The table below lists the formation energy, estimated Vickers hardness and maximum zone-centre phonon frequency without LO shift of 8 crystals that contain phosphorus, as calculated with SevenNet-0 in SevenNet.

\begin{tabular}{lrrr}
\hline
crystal & formation energy (eV/atom) & estimated Vickers hardness (GPa) & max. phonon at Γ, no LO shift (cm⁻¹) \\
\hline
In3Sb2P (Imm2) & -0.122 & 1.9 & 276 \\
In6Sb2AsP3 (Pm) & -0.153 & 2.3 & 289 \\
In3As2P (C222\_1) & -0.223 & 3.0 & 293 \\
Ga6SbAsP4 (Cm) & -0.342 & 4.2 & 335 \\
AlGaSbP (Pmm2) & -0.294 & 3.3 & 370 \\
AlGaPN (Pmm2) & -0.452 & 5.4 & 527 \\
Al3BAs2P2 (Pm) & -0.331 & 5.2 & 607 \\
B6Sb2AsP3 (Pm) & -0.016 & 7.4 & 674 \\
\hline
\end{tabular}

As a rule, though not always, the crystals whose maximum zone-centre phonon frequency without LO shift is higher are also those whose estimated Vickers hardness is higher. An exception is AlGaSbP: its maximum zone-centre phonon frequency without LO shift is higher than that of Ga6SbAsP4 (370 cm⁻¹ against 335 cm⁻¹), yet its estimated Vickers hardness is lower (3.3 GPa against 4.2 GPa). Among the crystals listed, 3 contain indium. Their estimated Vickers hardness averages 2.4 GPa, compared with 5.1 GPa for the others.